This table gives calculated values of the minimum direct gap, surface energy relative to the bulk and H2 and electron affinity for 12 films with (100) faces that contain germanium. The calculations were carried out with PBEsol in GPAW.

| crystal | crystal structure | film | minimum direct gap (eV) | surface energy against bulk and H2 (J/m²) | electron affinity (eV) |
|---|---|---|---|---|---|
| SiGe(100) | Pmma | 3.9 Å, H-capped | 2.097 | 0.25 | 2.89 |
| GeSiC2(100) | P-4m2 | 11.0 Å, H-capped | 1.863 | -0.21 | 2.94 |
| SiGe5(100) | I-4m2 | 4.0 Å, H-capped | 1.875 | 0.32 | 3.04 |
| Si5Ge(100) | Imm2 | 5.8 Å, H-capped | 1.357 | 0.21 | 3.41 |
| Si3Ge(100) | C2/m | 6.3 Å, H-capped | 1.322 | 0.23 | 3.53 |
| SiGe4Sn(100) | Imm2 | 6.1 Å, H-capped | 1.118 | 0.33 | 3.55 |
| SiGe2(100) | C2/m | 17.8 Å, H-capped | 0.763 | 0.29 | 3.59 |
| SiGe3(100) | C2/m | 6.5 Å, H-capped | 1.019 | 0.30 | 3.64 |
| Si3GeSn2(100) | I-4m2 | 8.3 Å, H-capped | 0.826 | 0.27 | 3.65 |
| SiGeSn(100) | Imm2 | 8.3 Å, H-capped | 0.698 | 0.29 | 3.73 |
| Ge(100) | P4_32_12 | 5.9 Å, H-capped | 1.286 | 0.45 | 3.87 |
| GeSn(100) | Pmna | 8.6 Å, H-capped | 0.777 | 0.36 | 3.89 |

In this set, GeSn(100) stands at the top in electron affinity, with 3.89 eV, and SiGe(100) at the bottom, with 2.89 eV. Crystals with a larger electron affinity tend to have a smaller minimum direct gap, although the relation is not strict. Not every pair follows this rule. With 3.87 eV against 3.59 eV, Ge(100) has a larger electron affinity than SiGe2(100), but its minimum direct gap is larger: 1.286 eV compared with 0.763 eV.